Formation energy, density and mean nearest-neighbour distance of crystals that contain nitrogen

The formation energy, density and mean nearest-neighbour distance of 13 crystals that contain nitrogen follow. They were calculated with VASP, using PBE.

| crystal | formation energy (eV/atom) | density (g/cm³) | mean nearest-neighbour distance (Å) |
|---|---|---|---|
| GaSb3N4 (P-43m) | 0.7038 | 5.97 | 2.14 |
| SrCuN (P6_3/mmc) | -0.0578 | 5.84 | 2.40 |
| W3Mo5N8 (P3m1) | -0.3490 | 11.62 | 2.16 |
| Ti4CN (P2/c) | -0.9899 | 4.60 | 2.08 |
| GaIn3N4 (P6_3mc) | -0.0273 | 6.55 | 2.05 |
| AlGa2AsN2 (I-4m2) | -0.4421 | 5.11 | 2.06 |
| Ga3As3N8 (Pm) | 0.3255 | 4.97 | 1.84 |
| Sc2AlGa3N6 (Cm) | -0.7662 | 5.28 | 2.01 |
| Ti4NbN5 (I4/m) | -1.5973 | 5.97 | 2.12 |
| W5MoN6 (Pmm2) | -0.1359 | 14.65 | 2.17 |
| Si3Ge3N8 (Imm2) | -0.4075 | 5.27 | 1.87 |
| GaInSbN3 (I4mm) | 0.4947 | 7.10 | 2.16 |
| Zr4HfN5 (I4/m) | -1.7612 | 8.46 | 2.27 |

The density and the mean nearest-neighbour distance tend to rise together. A higher density usually comes with a larger mean nearest-neighbour distance. Compare W3Mo5N8 and SrCuN. The density of W3Mo5N8 is higher: 11.62 g/cm³ against 5.84 g/cm³. But its mean nearest-neighbour distance is smaller: 2.16 Å against 2.40 Å. Of all entries, SrCuN has the largest mean nearest-neighbour distance: 2.40 Å. At the other end is Ga3As3N8, with 1.84 Å.